For each of 13 crystals that contain iron, the table gives the volume per atom, net spin moment per atom outside the frozen 4f shells and formation energy as calculated with PBE in VASP.

```
crystal       structure  volume per atom (Å³)  net moment per atom, without frozen 4f (μB)  formation energy (eV/atom)
HoFeIr2C2         P-62m                 12.24                                        0.366                        0.18
PrFe9Si4         I4/mcm                 12.61                                        0.787                       -0.38
Dy2Cr3Fe14P3       R-3m                 13.92                                        0.906                       -0.04
PrFe4Si2           Pnma                 15.14                                        1.145                       -0.21
Tb4Fe7Ge6         Im-3m                 16.47                                        0.368                       -0.38
Ho3Fe2Si3          Cmcm                 18.03                                        0.000                       -0.68
Dy3Fe2Si3          Cmcm                 18.23                                        0.000                       -0.66
Tb3Fe2SiGe         Pbcm                 19.73                                        0.241                       -0.49
Sm3GaFeS7          P6_3                 21.41                                        0.000                       -1.77
TbFe4Sb8         I4/mmm                 22.16                                        0.782                        0.22
Er2Fe2GeSe8      Cmc2_1                 23.76                                        0.000                       -1.03
Ho7ErCd3Fe       P6_3mc                 26.50                                        0.000                       -0.18
Tb12FeCoBi4          Pm                 28.22                                        0.010                       -0.44
```

On the whole, the formation energy rises with the net spin moment per atom outside the frozen 4f shells. Compare Tb3Fe2SiGe with Ho7ErCd3Fe: the net spin moment per atom outside the frozen 4f shells is 0.241 μB against 0.000 μB, so larger for Tb3Fe2SiGe, while the formation energy of Tb3Fe2SiGe is lower, -0.49 eV/atom against -0.18 eV/atom.